Elastic constant C12, elastic constant C11, maximum zone-centre phonon frequency without LO shift and mean nearest-neighbour distance: results for crystals that contain copper

This table holds elastic constant C12, elastic constant C11, maximum zone-centre phonon frequency without LO shift and mean nearest-neighbour distance for 16 crystals that contain copper. The calculations used PET-OMat-S as implemented in UPET.

```
crystal             C12 (GPa)  C11 (GPa)  max. phonon at Γ, no LO shift (cm⁻¹)  mean nearest-neighbour distance (Å)
BaInCuH6 (F-43m)           35      78.55                                 985.4                               1.9461
CoCuTeSe (R3m)             66     121.35                                 185.2                               2.5214
InCu (CsCl type)           74      53.92                                 118.0                               2.8398
Cu2Br3 (R-3c)              75      39.08                                 166.5                               2.6002
MnIn2FeCu4 (R-3m)          87     166.46                                 193.1                               2.6439
NdFeCuSi3 (P-6m2)          89     190.59                                 411.7                               2.5270
Al2Cu (I4/mmm)             98     143.07                                 268.8                               2.6372
CoCuS2 (R-3m)             102     161.63                                 295.4                               2.3507
NiCuAg (P3m1)             104     221.46                                 244.7                               2.5557
Ni2CuSn (P-6m2)           126     122.91                                 278.2                               2.4319
Cu2PdSn (P-6m2)           128      97.41                                 260.7                               2.5150
AlNi2Cu4Pt (R-3m)         128     272.62                                 311.5                               2.4838
CoCu3 (I4/mmm)            128     193.69                                 259.7                               2.5330
Cu4Ru (R-3m)              129     280.19                                 239.8                               2.5617
Cu3Pd (Cu3Au type)        134     195.18                                 233.2                               2.6234
MgTiCu2O4 (P-6m2)         142     156.66                                 505.6                               2.0193
```

Where the mean nearest-neighbour distance is larger, the maximum zone-centre phonon frequency without LO shift is usually lower. The trend fails for Al2Cu and CoCuTeSe. Al2Cu has the larger mean nearest-neighbour distance of the two, 2.6372 Å against 2.5214 Å. Still, its maximum zone-centre phonon frequency without LO shift is higher, at 268.8 cm⁻¹ against 185.2 cm⁻¹. In mean nearest-neighbour distance, BaInCuH6 sits at the bottom with 1.9461 Å. InCu sits at the top with 2.8398 Å.